Results for point defects in crystals that contain silver: change in volume per atom and distance to the site's neighbours

Calculated with PET-MAD-S 1.6+D3(BJ) in UPET 0.3.1, the change in volume per atom and distance to the site's neighbours of 14 point defects in crystals that contain silver are collected in the table below.

| crystal | crystal structure | defect | change in volume (%) | mean distance to neighbours (Å) |
|---|---|---|---|---|
| AgI | rock salt | 25% S | −8.99 | 2.98 |
| AgCl | rock salt | 6.25% Hg | 1.82 | 2.97 |
| NaAgBrCl | R3m | 14.3% Pb | 2.74 | 2.94 |
| LiIn2AgTe4 | I-4 | Cd-doped, cell of 32 atoms | 1.41 | 2.83 |
| Ga3AgAs2Se2 | P-4m2 | Pb-doped, cell of 32 atoms | 2.48 | 2.76 |
| MgAg2SnTe4 | I-42m | Zn-doped, cell of 40 atoms | −0.82 | 2.66 |
| AlAgS2 | P3m1 | 2.78% Te | 1.29 | 2.61 |
| Ag3PS4 | Pmn2_1 | Sb-doped, cell of 32 atoms | 2.44 | 2.52 |
| VAg3Te4 | P-43m | As-doped, cell of 32 atoms | −1.65 | 2.48 |
| InAgSe2 | I-42d | 12.5% Ge | −1.14 | 2.41 |
| Cs2InAgCl6 | Fm-3m | Ga-doped, cell of 40 atoms | −1.56 | 2.39 |
| AgBiP2Se6 | R-3 | As-doped, cell of 40 atoms | −0.77 | 2.26 |
| Na2Al3AgO6 | C2/m | Pb-doped, cell of 48 atoms | 4.20 | 2.17 |
| AlAgO2 | P6_3/mmc | Co-doped, cell of 32 atoms | −0.19 | 1.92 |

No clear link between the change in volume per atom and the distance to the site's neighbours appears in these data. Averaged over the 3 crystals that contain aluminium, the distance to the site's neighbours is 2.23 Å, against 2.65 Å for the rest. AgI with 25% S has the largest distance to the site's neighbours, 2.98 Å, while Co-doped AlAgO2 has the smallest, 1.92 Å.